Iridium-doped crystals: change in volume per atom and maximum gap near the Fermi level

For this report, 9 iridium-doped crystals were studied. Their change in volume per atom and maximum gap near the Fermi level, as calculated with r2SCAN in the unnamed plane-wave code, are shown in the table.

```json
[
  {"crystal": "MoO3", "crystal structure": "P2_1/c", "defect": "Ir-doped, cell of 32 atoms", "change in volume (%)": -3.0, "max. gap near the Fermi level (eV)": 0.203},
  {"crystal": "GaCuSe2", "crystal structure": "I-42d", "defect": "Ir-doped, cell of 32 atoms", "change in volume (%)": -0.5, "max. gap near the Fermi level (eV)": 0.288},
  {"crystal": "InP", "crystal structure": "wurtzite", "defect": "Ir-doped, cell of 36 atoms", "change in volume (%)": -1.6, "max. gap near the Fermi level (eV)": 0.366},
  {"crystal": "ZnTe", "crystal structure": "zinc blende", "defect": "Ir-doped, cell of 32 atoms", "change in volume (%)": -0.2, "max. gap near the Fermi level (eV)": 0.505},
  {"crystal": "Hf3N4", "crystal structure": "I-43d", "defect": "Ir-doped, cell of 28 atoms", "change in volume (%)": 1.4, "max. gap near the Fermi level (eV)": 0.516},
  {"crystal": "SnS", "crystal structure": "Pnma", "defect": "Ir-doped, cell of 32 atoms", "change in volume (%)": -1.7, "max. gap near the Fermi level (eV)": 0.536},
  {"crystal": "ZnS", "crystal structure": "P6_3mc", "defect": "Ir-doped, cell of 48 atoms", "change in volume (%)": 0.2, "max. gap near the Fermi level (eV)": 0.689},
  {"crystal": "RuP4", "crystal structure": "P-1", "defect": "Ir-doped, cell of 30 atoms", "change in volume (%)": 0.3, "max. gap near the Fermi level (eV)": 1.159},
  {"crystal": "Al2O3", "crystal structure": "R-3c", "defect": "Ir-doped, cell of 40 atoms", "change in volume (%)": 2.1, "max. gap near the Fermi level (eV)": 3.837}
]
```

Ir-doped Al2O3 has the largest maximum gap near the Fermi level in the table (3.837 eV), while the smallest maximum gap near the Fermi level belongs to Ir-doped MoO3 (0.203 eV). Crystals with a larger change in volume per atom mostly have a larger maximum gap near the Fermi level as well, although this is a tendency and not a strict rule. Ir-doped GaCuSe2 and Ir-doped SnS go against this tendency. Ir-doped GaCuSe2 has the larger change in volume per atom of the two (-0.5 % against -1.7 %), but its maximum gap near the Fermi level (0.288 eV) is smaller than that of Ir-doped SnS (0.536 eV).